**Minimum direct gaps of crystals of space group P-3m1**

Below are 8 crystals of space group P-3m1. We calculated their minimum direct gaps with HSE06@PBE, using GPAW. The crystal structures were relaxed beforehand with another method, PBEsol. No calculation is needed for the mean atomic mass. The formula gives it.

```
crystal	mean atomic mass (u)	minimum direct gap (eV)
Ca3Sb2	72.75	1.62
K2PtC2	59.46	1.67
Rb2PtC2	78.01	1.85
Cs2PtC2	96.98	2.07
HfSn2O6	56.88	3.74
Ag2PtF6	58.31	3.99
K3BrCl2	44.68	5.81
SrCd2F6	47.38	6.21
```

Of all crystals in the table, SrCd2F6 has the largest minimum direct gap (6.21 eV). Ca3Sb2 has the smallest minimum direct gap (1.62 eV). Crystals with a larger minimum direct gap tend to have a lower mean atomic mass. Take Cs2PtC2 and Ca3Sb2. The minimum direct gap of Cs2PtC2 is larger (2.07 eV vs. 1.62 eV), but its mean atomic mass is higher (96.98 u vs. 72.75 u). This goes against the trend.